The table below lists the density and mean nearest-neighbour distance of 10 crystals of space group I-4m2, calculated with LDA in SIESTA. Keep in mind that the mean atomic mass comes from the formula alone, not from the calculations. Measured volumes are usually slightly larger than those from LDA, so densities from LDA are usually slightly too high.

```
crystal     density (g/cm³)  mean atomic mass (u)  mean nearest-neighbour distance (Å)
Ga3SbAs2                5.5                  80.1                               2.4907
AlB2PN2                 3.3                  17.9                               1.7535
Ga3SbN2                 6.2                  59.8                               2.1208
Zn2CdTe3                6.1                 104.3                               2.6236
Ga3SbP2                 4.8                  65.5                               2.4145
Al3AsP2                 2.9                  36.3                               2.3811
ZrTiS4                  3.6                  44.6                               2.4152
GeSn2O2                 6.0                  68.4                               2.1897
Cd3Te2Se                6.0                 111.9                               2.7063
AlGa2SbAs2              5.0                  73.0                               2.4906
```

As a rule, the mean nearest-neighbour distance tends to be larger where the mean atomic mass is higher. An example that does not fit is GeSn2O2, whose mean atomic mass (68.4 u) is higher than that of ZrTiS4 (44.6 u), although its mean nearest-neighbour distance (2.1897 Å) is smaller than that of ZrTiS4 (2.4152 Å). The largest mean nearest-neighbour distance belongs to Cd3Te2Se, at 2.7063 Å. The smallest belongs to AlB2PN2, at 1.7535 Å.